Each row gives one of 6 sheets that contain bismuth. The columns hold the band gap and mean nearest-neighbour distance, as calculated with PBE+D3 in VASP 6.6.1.

| crystal | form | band gap (eV) | mean nearest-neighbour distance (Å) |
|---|---|---|---|
| Bi2I3Br2Cl | single layer | 2.691 | 2.913 |
| BiSbTe3 | single layer | 0.755 | 3.069 |
| Bi2Se3 | turned 180°, Se over Se | 0.702 | 2.910 |
| Bi2Te3 | 3 layers | 0.424 | 3.114 |
| Bi2Te2Se | 3 layers | 0.394 | 3.068 |
| BiTeCl | 4 layers | 0.000 | 2.983 |

Bi2Te3 has the largest mean nearest-neighbour distance in the table, at 3.114 Å. Bi2Se3 has the smallest, at 2.910 Å. In this set, the mean nearest-neighbour distance does not follow the band gap in any clear way.